Calculated band gap and volume per atom of crystals of space group C2/m

Each row of the table is one of 11 crystals of space group C2/m, and the columns give its band gap and volume per atom. The numbers were calculated in the unnamed plane-wave code with r2SCAN+D3(BJ).

```
crystal     band gap (eV)  volume per atom (Å³)
ThTe2I2              1.06                  40.4
Sb2Se3               0.81                  28.1
SbSe2                0.89                  27.4
Pt3Te4Se2            0.00                  23.9
ZrHfV2Se8            0.00                  22.9
Ga2Se2S3             1.36                  22.7
Ca3V2O8              3.93                  12.7
ZrTiZn2O6            2.66                  12.3
HfTaSi2O8            0.00                  12.2
SiC                  0.53                  10.7
AlGa3In2N6           1.47                  10.2
```

The volume per atom and the band gap do not follow each other in any clear way here. Of the crystals listed, ThTe2I2 has the largest volume per atom (40.4 Å³) and AlGa3In2N6 the smallest (10.2 Å³). The mean volume per atom is 12.4 Å³ among the 3 crystals that contain oxygen and 23.3 Å³ among the others.